For 17 crystals of space group C2/m, I calculated the refractive index and shear modulus with PBEsol as implemented in VASP. The results are collected in the following table.

\begin{tabular}{lrr}
\hline
crystal & long-wavelength refractive index & shear modulus (GPa) \\
\hline
Na2AlGaO4 & 1.81 & 87 \\
CaZnO2 & 2.12 & 62 \\
Li6H5F & 1.93 & 45 \\
Si3GeO8 & 1.91 & 188 \\
Sr2PtSeO6 & 2.02 & 31 \\
Ba4Sr2H3N3 & 2.72 & 22 \\
HfSi2GeO8 & 2.04 & 145 \\
Mg2ZnC3N6 & 1.96 & 27 \\
Sc2GaIn3N6 & 3.09 & 107 \\
NaLi2Rh3O6 & 2.67 & 59 \\
Sc2AlAg3O6 & 2.48 & 46 \\
Zn2GeSnO6 & 2.10 & 70 \\
LiNbO3 & 2.09 & 40 \\
Sr2SiCN4 & 2.00 & 17 \\
ScAlO3 & 1.95 & 78 \\
Ga2O3 & 2.03 & 73 \\
ScAl5N6 & 2.47 & 194 \\
\hline
\end{tabular}

- For these crystals, knowing the shear modulus says little about the refractive index.
- The 3 crystals that contain germanium have a mean shear modulus of 134 GPa, compared with 63 GPa for the others.
- Of the crystals in the table, ScAl5N6 has the highest shear modulus (194 GPa) and Sr2SiCN4 the lowest (17 GPa).

Calculations of this kind cannot tell whether every crystal listed here can be synthesised, and some are known only as computed structures.